For 9 crystals of four elements, the minimum direct gap and density were calculated with r2SCAN+D3(BJ)-ATM using the unnamed code. The results are tabulated below. Mean atomic mass was not a result of the runs. It was worked out from each formula.

```
crystal,minimum direct gap (eV),mean atomic mass (u),density (g/cm³)
MgHg2SeS2 (P3m1),0.32,94.76,6.1
In3BiTe5Se (Cm),0.53,127.04,6.8
ZnAg2SnS4 (Pmn2_1),0.84,66.01,4.8
Al2InSbP2 (P3m1),1.03,58.75,3.9
ZnGaAsS (R3m),1.55,60.52,4.8
ZnAlInO4 (R3m),2.44,38.74,5.8
KLiNb2O6 (R3m),3.01,32.78,4.3
CsCSN (Pnma),4.74,47.75,3.0
LaLuSc2O6 (R3),4.91,49.98,6.4
```

- The minimum direct gap ranged from 0.32 eV for MgHg2SeS2 up to 4.91 eV for LaLuSc2O6.
- Crystals with a higher mean atomic mass mostly had a smaller minimum direct gap.
- One case ran the other way: LaLuSc2O6, with the higher mean atomic mass (49.98 u against 38.74 u for ZnAlInO4), had a minimum direct gap of 4.91 eV, larger than the 2.44 eV of ZnAlInO4.
- For the 3 crystals that contain oxygen, the mean minimum direct gap came to 3.45 eV. For the remaining crystals it came to 1.50 eV.